This memo covers 8 crystals of three elements. Their elastic constant C44, mean nearest-neighbour distance and maximum zone-centre phonon frequency without LO shift were calculated with VASP using PBE, and the results are tabulated below. The mean atomic mass is derived from the formula, not from the calculations.

```
crystal      structure  C44 (GPa)  mean nearest-neighbour distance (Å)  mean atomic mass (u)  max. phonon at Γ, no LO shift (cm⁻¹)
CsTlI2          P4/mmm        2.1                                3.832                147.77                                  70.9
La3InSi          Pm-3m       13.1                                3.085                111.93                                 271.4
MnPtAs    half-Heusler       26.0                                2.602                108.31                                 194.0
ReMoP2           P-3m1      203.2                                2.447                 86.03                                 439.7
Al2GaAs3          P3m1       35.5                                2.482                 58.08                                 360.1
YScN2           P4/mmm      138.4                                2.361                 40.47                                 512.2
MgZn5O6           P31m       38.2                                1.996                 37.27                                 517.6
MgGeN2            P3m1       55.4                                1.892                 31.24                                 790.7
```

On the whole, crystals with a higher elastic constant C44 have a smaller mean nearest-neighbour distance. Compare ReMoP2 with MgZn5O6: elastic constant C44 203.2 GPa against 38.2 GPa, mean nearest-neighbour distance 2.447 Å against 1.996 Å. Here the higher elastic constant C44 comes with a larger mean nearest-neighbour distance, contrary to the tendency.